### Calculated density of states near the Fermi level and mean nearest-neighbour distance for crystals that contain carbon

Calculated density of states near the Fermi level and mean nearest-neighbour distance for 16 crystals that contain carbon are tabulated here. Method: rev-vdW-DF2, program: CP2K 2026.2. The mean atomic mass follows directly from the formula and is not a calculated value.

\begin{tabular}{lrrrr}
\hline
crystal & structure & mean atomic mass (u) & DOS within 0.2 eV of the Fermi level (states/eV per atom) & mean nearest-neighbour distance (Å) \\
\hline
HfSiC2 & Pmm2 & 57.65 & 0.362 & 1.835 \\
SiC & Pmma & 20.05 & 0.122 & 1.845 \\
WC & zinc blende & 97.93 & 0.500 & 2.028 \\
MoC & zinc blende & 53.98 & 0.636 & 2.031 \\
Si2GeC & Pm & 35.20 & 0.164 & 2.054 \\
TaC & zinc blende & 96.48 & 0.352 & 2.081 \\
SiC & WC type & 20.05 & 0.285 & 2.095 \\
NbC & zinc blende & 52.46 & 0.506 & 2.098 \\
NbC & P6\_3/mmc & 52.46 & 0.461 & 2.140 \\
Ge3C & R3m & 57.48 & 0.143 & 2.156 \\
TiTaC2 & Pmmn & 63.21 & 0.295 & 2.179 \\
Ta2C & CdI2 type & 124.64 & 0.242 & 2.185 \\
NbWCN & Pmm2 & 75.69 & 0.114 & 2.192 \\
V2AlC & P6\_3/mmc & 35.22 & 0.573 & 2.196 \\
HfTaNbC3 & P3m1 & 81.40 & 0.266 & 2.240 \\
ZrNb2C3 & P-3m1 & 52.18 & 0.313 & 2.269 \\
\hline
\end{tabular}

In this set, the mean nearest-neighbour distance does not follow the density of states near the Fermi level in any clear way. The density of states near the Fermi level ranges from 0.114 states/eV per atom for NbWCN to 0.636 states/eV per atom for MoC.